Crystals that contain antimony: Fermi velocity and density of states near the Fermi level

We calculated the Fermi velocity and density of states near the Fermi level of 16 crystals that contain antimony. The method was LDA (VWN), and the program was FLEUR. The structures used here come from an earlier relaxation with PBEsol. Unlike the other columns, the mean atomic mass follows directly from the formula.

| crystal | mean Fermi velocity (×10⁵ m/s) | DOS within 0.2 eV of the Fermi level (states/eV per atom) | mean atomic mass (u) |
|---|---|---|---|
| FeNi2Sb (Heusler) | 2.36 | 1.26 | 73.7 |
| SbTe (rock salt) | 13.39 | 0.66 | 124.7 |
| TiNi2Sb (Heusler) | 3.90 | 0.56 | 71.8 |
| MnNi2Sb (Heusler) | 4.52 | 0.56 | 73.5 |
| SbTe (NiAs type) | 9.12 | 0.54 | 124.7 |
| Cu2AgSb (P-6m2) | 8.52 | 0.46 | 89.2 |
| MnPd2Sb (Heusler) | 5.19 | 0.46 | 97.4 |
| SnSb (rock salt) | 13.49 | 0.45 | 120.2 |
| BSbP2 (P3m1) | 7.28 | 0.39 | 48.6 |
| GaBiSbP (Pmm2) | 5.25 | 0.39 | 107.9 |
| Cu2SnSb (P-6m2) | 8.45 | 0.38 | 91.9 |
| HfNi2Sb (Heusler) | 6.42 | 0.35 | 104.4 |
| CdAgSb (half-Heusler) | 9.24 | 0.32 | 114.0 |
| CdCuSb (half-Heusler) | 8.80 | 0.32 | 99.2 |
| Li2PtSb (F-43m) | 8.27 | 0.30 | 82.7 |
| GaSbAs2 (R3m) | 6.92 | 0.22 | 85.3 |

In most cases, a crystal with a higher Fermi velocity also has a higher mean atomic mass. This is a tendency, not a law. Compare Cu2AgSb and GaBiSbP: Fermi velocity 8.52 ×10⁵ m/s and 5.25 ×10⁵ m/s, mean atomic mass 89.2 u and 107.9 u. Here the crystal with the higher Fermi velocity has the lower mean atomic mass, against the trend. The Fermi velocity averages 4.30 ×10⁵ m/s over the 4 crystals that contain nickel. Over the other crystals it averages 8.66 ×10⁵ m/s. SnSb has the highest Fermi velocity in the table, 13.49 ×10⁵ m/s. FeNi2Sb has the lowest, 2.36 ×10⁵ m/s.